**Progress table: densities of states near the Fermi level of crystals of four elements**

I have now computed densities of states near the Fermi level for 8 crystals of four elements with PBE, running FLEUR MaX-R8.1, and the results are collected in the following table. For the structures I used geometries previously relaxed with PBEsol. Unlike the other columns, the mean atomic mass needs no calculation beyond the formula.

```
crystal     structure  mean atomic mass (u)  DOS within 0.2 eV of the Fermi level (states/eV per atom)
CoPtRuSi6        Imm2                    58                                                       0.21
Sr2CrAgO4      P4/mmm                    50                                                       0.23
Al3NiPtRh        P4mm                    73                                                       0.36
MnAl2RePb2      P-4m2                   118                                                       0.36
FeNiW4B4         C2/m                    89                                                       0.39
Zn2AuIrGe2        R3m                   111                                                       0.40
BaIn2AgIr        I4mm                   133                                                       0.58
Zr2V2ReW         C2/m                   109                                                       0.80
```

The density of states near the Fermi level ranges from 0.21 states/eV per atom for CoPtRuSi6 to 0.80 states/eV per atom for Zr2V2ReW. I see a general tendency for a higher mean atomic mass to go with a higher density of states near the Fermi level.

The trend fails for MnAl2RePb2 and Zr2V2ReW. MnAl2RePb2 leads in mean atomic mass, 118 u to 109 u, and yet its density of states near the Fermi level of 0.36 states/eV per atom is lower than the 0.80 states/eV per atom of Zr2V2ReW. I compared Zn2AuIrGe2 and Zr2V2ReW, whose mean atomic mass is almost the same at 111 u and 109 u. Their density of states near the Fermi level, however, is clearly different, 0.40 states/eV per atom for the first and 0.80 states/eV per atom for the second.